Density of states near the Fermi level, mean nearest-neighbour distance, density and formation energy calculated for crystals that contain ruthenium

The table below gives the density of states near the Fermi level, mean nearest-neighbour distance, density and formation energy of 17 crystals that contain ruthenium. All values were obtained from PBEsol calculations carried out in VASP.

| crystal | structure | DOS within 0.2 eV of the Fermi level (states/eV per atom) | mean nearest-neighbour distance (Å) | density (g/cm³) | formation energy (eV/atom) |
|---|---|---|---|---|---|
| In2Ru | Fddd | 0.1 | 2.7777 | 10.177 | 0.0313 |
| Pt4Ru | Immm | 1.3 | 2.7004 | 19.973 | 0.0011 |
| YGaRu3Bi | P-6m2 | 1.1 | 2.6756 | 10.042 | -0.0177 |
| RuRe | P3m1 | 0.8 | 2.6615 | 17.112 | -0.0591 |
| Ti2Ta2NbRu5 | P4/mmm | 0.6 | 2.6596 | 11.689 | -0.4680 |
| RuMo | C2 | 1.0 | 2.6407 | 11.399 | 0.0686 |
| PtRu2 | C2/m | 0.9 | 2.6147 | 15.836 | 0.0143 |
| NiRu2Mo | P2/m | 1.1 | 2.5279 | 11.115 | 0.2124 |
| Fe2NiRu | R-3m | 1.2 | 2.4964 | 9.725 | 0.1358 |
| CaRu2P2 | I4/mmm | 0.3 | 2.4791 | 6.447 | -0.9747 |
| NiRuGe4 | R-3m | 0.5 | 2.4674 | 7.821 | -0.1559 |
| RuMoGe2 | P2_1 | 0.6 | 2.4655 | 9.748 | -0.2265 |
| Pd2Pt3RuSi3 | Amm2 | 0.5 | 2.4163 | 12.767 | -0.6531 |
| PtIr2RuSi4 | Pm | 0.3 | 2.4128 | 11.768 | -0.7356 |
| ZrTiRuN3 | P3m1 | 0.4 | 2.1444 | 7.694 | -1.1470 |
| BaYCuRuO5 | P4mm | 0.4 | 2.0917 | 6.895 | -2.0119 |
| VRu2N3 | P-6 | 0.9 | 1.9638 | 8.259 | -0.0467 |

Of the crystals considered, Pt4Ru has the highest density of states near the Fermi level, at 1.3 states/eV per atom, whereas In2Ru, at 0.1 states/eV per atom, has the lowest. A higher formation energy is, on the whole, accompanied by a higher density of states near the Fermi level. This tendency is not without exceptions. In2Ru has a higher formation energy than Ti2Ta2NbRu5 (0.0313 eV/atom against -0.4680 eV/atom), yet its density of states near the Fermi level is lower (0.1 states/eV per atom against 0.6 states/eV per atom).